## Computed surface energy and mean nearest-neighbour distance for films with (11-20) faces

We calculated the surface energy and mean nearest-neighbour distance of 13 films with (11-20) faces with PET-MAD-S 1.6, running the calculations in UPET. The table gathers the results.

| crystal | crystal structure | film | surface energy (J/m²) | mean nearest-neighbour distance (Å) |
|---|---|---|---|---|
| MgTe(11-20) | NiAs type | 12.5 Å | 0.3 | 2.87 |
| In2BiP(11-20) | R3m | 8.8 Å | 0.4 | 2.64 |
| CuAuSnBi(11-20) | P3m1 | 4.4 Å | 0.6 | 2.59 |
| MgCdSe2(11-20) | R3m | 10.8 Å | 0.5 | 2.56 |
| Al2GaIn2As5(11-20) | R3m | 8.3 Å | 0.6 | 2.49 |
| Zn5Se2S3(11-20) | R3m | 5.8 Å | 0.5 | 2.31 |
| In2PN(11-20) | P3m1 | 5.8 Å | 0.7 | 2.21 |
| AlInTeC(11-20) | R3m | 5.8 Å | 0.9 | 2.15 |
| WMoN(11-20) | R3m | 7.2 Å | 3.3 | 2.05 |
| Ti2N(11-20) | R-3m | 6.0 Å | 3.0 | 1.99 |
| LiNbO3(11-20) | R3c | 7.8 Å | 1.3 | 1.87 |
| ZnSiO3(11-20) | R-3 | 4.8 Å | 1.3 | 1.76 |
| SiC2(11-20) | P3m1 | 5.9 Å | 1.6 | 1.61 |

Of all the crystals listed, WMoN(11-20) has the highest surface energy and MgTe(11-20) the lowest surface energy, with 3.3 J/m² and 0.3 J/m². In this table, mean nearest-neighbour distance and surface energy tend to pull against each other, with a larger mean nearest-neighbour distance in most cases pairing with a lower surface energy.

Not every pair follows this rule. WMoN(11-20) has a larger mean nearest-neighbour distance than ZnSiO3(11-20) (2.05 Å against 1.76 Å), yet its surface energy is higher: 3.3 J/m² against 1.3 J/m². Group the crystals by whether they contain nitrogen. The 3 that do have a mean surface energy of 2.3 J/m², the others one of 0.8 J/m².